## Calculated density of states at the Fermi level and formation energy of crystals that contain iron

Below are 7 crystals that contain iron with their density of states at the Fermi level and formation energy. Each value was computed in the unnamed code at the PBEsol level.

| crystal | DOS at the Fermi level (states/eV per atom) | formation energy (eV/atom) |
|---|---|---|
| FeTe (rock salt) | 2.27 | 0.366 |
| InFe3Rh4 (Pmmm) | 1.00 | -0.050 |
| FeNi4Pt3 (I4/mmm) | 1.19 | -0.107 |
| FeCuSi4 (R-3m) | 0.33 | -0.231 |
| FeB (Pnma) | 0.82 | -0.457 |
| BaFe2As2 (I4/mmm) | 0.61 | -0.611 |
| ZnFeO2 (P4/mmm) | 0.59 | -1.041 |

- Of all entries, FeTe shows the highest formation energy, 0.366 eV/atom. At the other end is ZnFeO2, with -1.041 eV/atom.
- In most cases, where the density of states at the Fermi level is higher, the formation energy is higher.
- BaFe2As2 goes against this. Its density of states at the Fermi level is higher than that of FeCuSi4 (0.61 states/eV per atom against 0.33 states/eV per atom). Yet its formation energy is lower (-0.611 eV/atom against -0.231 eV/atom).